# Computed density, mean nearest-neighbour distance and formation energy for crystals that contain manganese

Using UPET with PET-OMat-S, the density, mean nearest-neighbour distance and formation energy were calculated for 20 crystals that contain manganese, and the results are collected below. Mean atomic mass is included as a quantity fixed by the formula, independent of the calculations.

| crystal | density (g/cm³) | mean nearest-neighbour distance (Å) | mean atomic mass (u) | formation energy (eV/atom) |
|---|---|---|---|---|
| MnFe2CoB4 (Pm) | 7.0 | 1.9705 | 34 | -0.392 |
| Mn5SiB2 (I4/mcm) | 6.8 | 2.1173 | 41 | -0.457 |
| TiMnP2 (P-3m1) | 4.7 | 2.4063 | 41 | -0.848 |
| Li4Mn4As3P (P4mm) | 4.8 | 2.4726 | 42 | -0.526 |
| MnCo2NiB2 (Cm) | 7.9 | 2.1204 | 42 | -0.273 |
| MnAlCo2 (P4_2/mmc) | 7.2 | 2.4532 | 50 | -0.342 |
| MnAlGe (P4/nmm) | 5.8 | 2.5398 | 52 | -0.226 |
| Mn3Ni3AsP2 (P-6) | 7.4 | 2.2993 | 53 | -0.476 |
| V2MnFe (P4/mmm) | 7.5 | 2.4825 | 53 | -0.225 |
| Mn3Fe3Co2 (P-4m2) | 8.2 | 2.4383 | 56 | 0.031 |
| Mn2Fe3Co3 (R-3m) | 8.2 | 2.4587 | 57 | 0.018 |
| MnFeCo6 (Pmm2) | 9.0 | 2.4614 | 58 | 0.036 |
| Mn3Ga (I4/mmm) | 7.8 | 2.5643 | 59 | -0.084 |
| Mn2Ni3Cu3 (P4mm) | 8.3 | 2.5192 | 60 | -0.043 |
| MnGa (P2_13) | 7.4 | 2.5207 | 62 | -0.062 |
| Mn4CoNi2Pt (P4mm) | 9.5 | 2.5336 | 74 | -0.133 |
| MnCoSn (P6_3/mmc) | 8.7 | 2.5797 | 78 | -0.002 |
| Nb2MnGe (Ama2) | 8.4 | 2.5520 | 78 | -0.194 |
| MnFeCo3Pt3 (P4mm) | 13.8 | 2.5411 | 109 | -0.149 |
| Mn6CoPt5 (Pmmm) | 13.0 | 2.6389 | 114 | -0.302 |

In general, the mean atomic mass is higher where the mean nearest-neighbour distance is larger, although the trend is not strict. The tendency does not hold for MnAlGe and MnFeCo6. Although MnAlGe has a larger mean nearest-neighbour distance (2.5398 Å, against 2.4614 Å for MnFeCo6), its mean atomic mass of 52 u is lower than the 58 u of MnFeCo6. Among the crystals listed, Mn6CoPt5 has the largest mean nearest-neighbour distance (2.6389 Å) and MnFe2CoB4 the smallest (1.9705 Å).